Table of maximum lasting d-shell moment, quasiparticle mass enhancement and maximum instantaneous d-shell moment for crystals of three elements

For 17 crystals of three elements I calculated the maximum lasting d-shell moment, quasiparticle mass enhancement and maximum instantaneous d-shell moment with PBEsol+DMFT, running the calculations in w2dynamics. The results are in the table that follows. All structures come from an earlier relaxation with r2SCAN. DMFT describes the paramagnet at 600 K.

| crystal | max. lasting moment of a d shell (μB) | mass enhancement | max. instantaneous moment of a d shell (μB) |
|---|---|---|---|
| InAuPd2 (P4/mmm) | 0.015 | 1.01 | 0.7 |
| Ta3NbSi2 (Fmm2) | 0.077 | 1.03 | 1.7 |
| Ta2RuW (Heusler) | 0.045 | 1.03 | 1.5 |
| Al3NiCu2 (P-3m1) | 0.017 | 1.04 | 0.9 |
| TaNbN2 (Pbcm) | 0.051 | 1.04 | 1.6 |
| NiIrSn4 (P4/mmm) | 0.033 | 1.05 | 1.0 |
| Ni2Si3Ge (Pn-3m) | 0.036 | 1.07 | 1.0 |
| WMoN2 (Pmm2) | 0.076 | 1.07 | 1.7 |
| Ir3Ru3W2 (P-6m2) | 0.059 | 1.08 | 1.5 |
| Rh2WMo (P4/mmm) | 0.054 | 1.09 | 1.8 |
| NbAl5Ni4 (P4/mmm) | 0.072 | 1.15 | 1.7 |
| VRh12Sb3 (Im-3m) | 0.043 | 1.16 | 1.8 |
| Al3RhRu2 (Cmmm) | 0.102 | 1.17 | 1.4 |
| ZrTi3N4 (Pmmm) | 0.114 | 1.18 | 1.4 |
| HfTi3N4 (Pmmm) | 0.108 | 1.19 | 1.4 |
| MnAlRe (I4mm) | 0.252 | 1.25 | 1.9 |
| V6CN2 (P-31m) | 0.126 | 1.27 | 1.8 |

The largest quasiparticle mass enhancement in the table belongs to V6CN2, at 1.27, and the smallest to InAuPd2, at 1.01. As a tendency, the quasiparticle mass enhancement and the maximum lasting d-shell moment rise together in this table. The tendency does not hold for VRh12Sb3 and Ta3NbSi2. The quasiparticle mass enhancement of VRh12Sb3 is 1.16 and that of Ta3NbSi2 is 1.03, but the maximum lasting d-shell moment of VRh12Sb3, 0.043 μB, is smaller than the 0.077 μB of Ta3NbSi2. The mean quasiparticle mass enhancement is 1.03 for the 3 crystals that contain tantalum and 1.13 for all other crystals here.